## Crystals of space group I-42m that contain selenium: lattice parameter a and Poisson's ratio

The table lists lattice parameter a and Poisson's ratio for 12 crystals of space group I-42m that contain selenium. All values were calculated with PET-OMAD-S in UPET 0.3.1.

| crystal | a (Å) | Poisson's ratio |
|---|---|---|
| NbCu3Se4 | 5.542 | 0.409 |
| Cu2HgSiSe4 | 5.691 | 0.346 |
| LiZn2InSe4 | 5.744 | 0.310 |
| Zn2InAgSe4 | 5.820 | 0.335 |
| CdAg2GeSe4 | 5.864 | 0.377 |
| Mg2AlAgSe4 | 5.933 | 0.359 |
| AlCd2AgSe4 | 5.998 | 0.358 |
| GaCd2AgSe4 | 6.005 | 0.354 |
| AlAgHg2Se4 | 6.017 | 0.366 |
| InCd2AgSe4 | 6.083 | 0.367 |
| TlCd2AgSe4 | 6.110 | 0.357 |
| AlInTl2Se4 | 7.981 | 0.296 |

AlInTl2Se4 has the largest lattice parameter a in the table, 7.981 Å. NbCu3Se4 has the smallest, 5.542 Å. Sorting by Poisson's ratio does not bring out any clear order in lattice parameter a. Only one element changes in the series AlCd2AgSe4 5.998 Å, GaCd2AgSe4 6.005 Å, InCd2AgSe4 6.083 Å, TlCd2AgSe4 6.110 Å. The lattice parameter a rises at every step down the group. Averaged over the 4 crystals that contain aluminium, the lattice parameter a comes to 6.482 Å. Over the others it comes to 5.857 Å.

These results say nothing about whether each crystal can be made. A few exist only on paper.